### Crystals with the rutile structure: lattice parameter c and maximum zone-centre phonon frequency without LO shift

The following table presents calculated values of the lattice parameter c and maximum zone-centre phonon frequency without LO shift for 7 crystals with the rutile structure. The calculations were performed in SIESTA 5.4.2 with WC.

```
crystal  c (Å)  max. phonon at Γ, no LO shift (cm⁻¹)
SiO2      2.69                                930.29
GeO2      2.93                                802.41
RuO2      3.11                                725.35
PbO2      3.48                                589.11
NiF2      3.06                                495.54
RuS2      3.64                                488.85
RuSe2     3.84                                295.86
```

The lattice parameter c ranges from 2.69 Å for SiO2 to 3.84 Å for RuSe2. As a general tendency, rather than a rule, the crystals with a higher maximum zone-centre phonon frequency without LO shift are those with a smaller lattice parameter c. Compared with NiF2, RuO2 has the higher maximum zone-centre phonon frequency without LO shift (725.35 cm⁻¹ against 495.54 cm⁻¹) and nevertheless the larger lattice parameter c (3.11 Å against 3.06 Å), contrary to the tendency. As one element is replaced by its heavier group neighbours (RuO2 3.11 Å, RuS2 3.64 Å, RuSe2 3.84 Å), the lattice parameter c grows steadily.